The table lists the mean nearest-neighbour distance and density of 7 crystals of three elements, calculated with LDA in Quantum ESPRESSO. The mean atomic mass is not a calculated result but follows from the formula.

| crystal | structure | mean nearest-neighbour distance (Å) | mean atomic mass (u) | density (g/cm³) |
|---|---|---|---|---|
| InAuO2 | P6_3/mmc | 2.0553 | 85.9 | 10.116 |
| CdPdO2 | P4/mmm | 2.1189 | 62.7 | 8.830 |
| MgCd3Se4 | P-43m | 2.5674 | 84.7 | 5.262 |
| ScTiN2 | P4/mmm | 2.1422 | 30.2 | 5.078 |
| KLaTe2 | R-3m | 3.2426 | 108.3 | 5.002 |
| Sc3InB | Pm-3m | 2.4803 | 52.1 | 4.499 |
| SrHCl | P4/nmm | 2.6159 | 41.4 | 3.824 |

Of all entries, KLaTe2 has the largest mean nearest-neighbour distance (3.2426 Å) and InAuO2 the smallest (2.0553 Å). A higher density is, as a rule, accompanied by a smaller mean nearest-neighbour distance. Compare MgCd3Se4 and ScTiN2: the density is 5.262 g/cm³ for MgCd3Se4 and 5.078 g/cm³ for ScTiN2, while the mean nearest-neighbour distance is 2.5674 Å and 2.1422 Å. So the crystal with the higher density here has the larger mean nearest-neighbour distance. The density hardly differs between ScTiN2 (5.078 g/cm³) and KLaTe2 (5.002 g/cm³), while the mean nearest-neighbour distance does: 2.1422 Å against 3.2426 Å.